This table holds elastic constant C12, elastic constant C44, shear modulus and volume per atom of 12 crystals of space group R3m, all worked out by calculation in UPET with PET-OMat-S.

| crystal | C12 (GPa) | C44 (GPa) | shear modulus (GPa) | volume per atom (Å³) |
|---|---|---|---|---|
| Ga4SbAsP2 | 32.7 | 32 | 36.3 | 23.8 |
| HfSeS | 26.5 | 24 | 27.0 | 24.7 |
| PdSnSb2 | 41.4 | 5 | 7.2 | 31.5 |
| ZrTi2Nb2N5 | 163.9 | 166 | 123.9 | 10.7 |
| Mg5TeSeS3 | 34.3 | 15 | 17.3 | 25.9 |
| Be3CdSeS3 | 35.5 | 33 | 39.6 | 17.6 |
| VGa3O7 | 86.3 | 53 | 49.8 | 12.5 |
| CoPtRu2Si8 | 125.2 | 51 | 39.2 | 14.9 |
| Zn5Te4S | 31.3 | 19 | 21.4 | 27.6 |
| AlIn4Sb5 | 30.0 | 16 | 17.9 | 35.2 |
| Mg5Hg3Se4S4 | 36.3 | 14 | 15.7 | 26.4 |
| Li2Zn2AsP | 26.1 | 48 | 49.8 | 16.8 |

Of the crystals listed, AlIn4Sb5 has the largest volume per atom (35.2 Å³). The smallest belongs to ZrTi2Nb2N5 (10.7 Å³). Crystals with a larger volume per atom mostly have a lower elastic constant C44.

Zn5Te4S and Mg5TeSeS3 are an exception. The volume per atom of Zn5Te4S, 27.6 Å³, exceeds that of Mg5TeSeS3, 25.9 Å³, yet the elastic constant C44 of Zn5Te4S is higher: 19 GPa against 15 GPa. Taking the 3 crystals that contain antimony, the volume per atom averages 30.2 Å³, against 19.7 Å³ for the remainder.